# Calculated Young's modulus and bulk modulus of crystals that contain silicon

The following data cover 19 crystals that contain silicon. Their Young's modulus and bulk modulus were calculated with MACE-MPA-0, using MACE.

\begin{tabular}{lrrr}
\hline
crystal & structure & Young's modulus (GPa) & bulk modulus (GPa) \\
\hline
Si3GeO8 & C2/m & 443 & 261 \\
SiO2 & P6\_222 & 99 & 140 \\
V2CoNiSi8 & C2/m & 152 & 112 \\
Si7SnC8 & F-43m & 335 & 199 \\
ZrSi3Ge2N8 & C2/m & 338 & 221 \\
MnCoOsSi & F-43m & 257 & 219 \\
MgTa2SiO8 & P2 & 234 & 186 \\
MoSiGe & Cm & 356 & 189 \\
ZnCdSi4O10 & Amm2 & 184 & 168 \\
HfWSi & I4mm & 164 & 174 \\
ZrTi3Si4 & Cmc2\_1 & 217 & 144 \\
WSiGe & I4mm & 364 & 214 \\
Pd4Si3Ge & R3 & 47 & 117 \\
Si5PbN8 & Pm & 183 & 147 \\
TiPtRu2Si4 & Pm & 187 & 160 \\
GaCuSi2O6 & R3 & 130 & 184 \\
Pd3PtSi4 & Amm2 & 163 & 161 \\
Si5Sn & Pm & 96 & 79 \\
Si3SnO8 & P2 & 378 & 268 \\
\hline
\end{tabular}

Crystals with a higher bulk modulus tend to have a higher Young's modulus as well. GaCuSi2O6 is an exception: its bulk modulus is higher than that of ZrTi3Si4 (184 GPa against 144 GPa), yet its Young's modulus is lower (130 GPa against 217 GPa). MnCoOsSi and MoSiGe likewise break the trend. The bulk modulus of MnCoOsSi is higher, at 219 GPa compared with 189 GPa, whereas its Young's modulus is lower: 257 GPa against 356 GPa for MoSiGe. Of the crystals listed, Si3GeO8 has the highest Young's modulus (443 GPa) and Pd4Si3Ge the lowest Young's modulus (47 GPa).